Computed density of states near the Fermi level and work function for a set of films with (100) faces

Here we look at 10 films with (100) faces. For each of them the table gives the density of states near the Fermi level and work function, calculated with optB88-vdW in VASP 6.6.1. The crystal structures were relaxed beforehand with PBEsol, a different method from the one used for these values.

<table>
<tr><th>crystal</th><th>crystal structure</th><th>film</th><th>DOS within 0.2 eV of the Fermi level (states/eV per atom)</th><th>work function (eV)</th></tr>
<tr><td>TaMo(100)</td><td>Cmmm</td><td>11.2 Å</td><td>1.17</td><td>4.20</td></tr>
<tr><td>AgIrSi2(100)</td><td>Pmn2_1</td><td>7.1 Å</td><td>0.27</td><td>4.83</td></tr>
<tr><td>Ta2NbC3(100)</td><td>C2/m</td><td>20.0 Å</td><td>0.28</td><td>3.92</td></tr>
<tr><td>CoAg2Sn(100)</td><td>P4/nmm</td><td>8.2 Å</td><td>0.83</td><td>4.68</td></tr>
<tr><td>NbAl3(100)</td><td>I4/mmm</td><td>3.8 Å</td><td>1.01</td><td>4.32</td></tr>
<tr><td>HfNiSi2(100)</td><td>Pmn2_1</td><td>7.7 Å</td><td>0.38</td><td>4.34</td></tr>
<tr><td>PtIrSiGe(100)</td><td>Pmn2_1</td><td>7.2 Å</td><td>0.53</td><td>5.05</td></tr>
<tr><td>InHg2(100)</td><td>I4/mmm</td><td>9.2 Å</td><td>0.37</td><td>4.36</td></tr>
<tr><td>TiSi2(100)</td><td>Fddd</td><td>4.8 Å</td><td>0.64</td><td>4.16</td></tr>
<tr><td>HfTiSi2(100)</td><td>Pmn2_1</td><td>3.7 Å</td><td>0.75</td><td>4.35</td></tr>
</table>

Of all the crystals listed, PtIrSiGe(100) has the largest work function, at 5.05 eV. The smallest work function belongs to Ta2NbC3(100), at 3.92 eV. If we compare the work function with the density of states near the Fermi level, no clear pattern appears in this set of crystals. A similar work function does not mean a similar density of states near the Fermi level. InHg2(100) (4.36 eV) and HfTiSi2(100) (4.35 eV) show this, with densities of states near the Fermi level of 0.37 states/eV per atom and 0.75 states/eV per atom.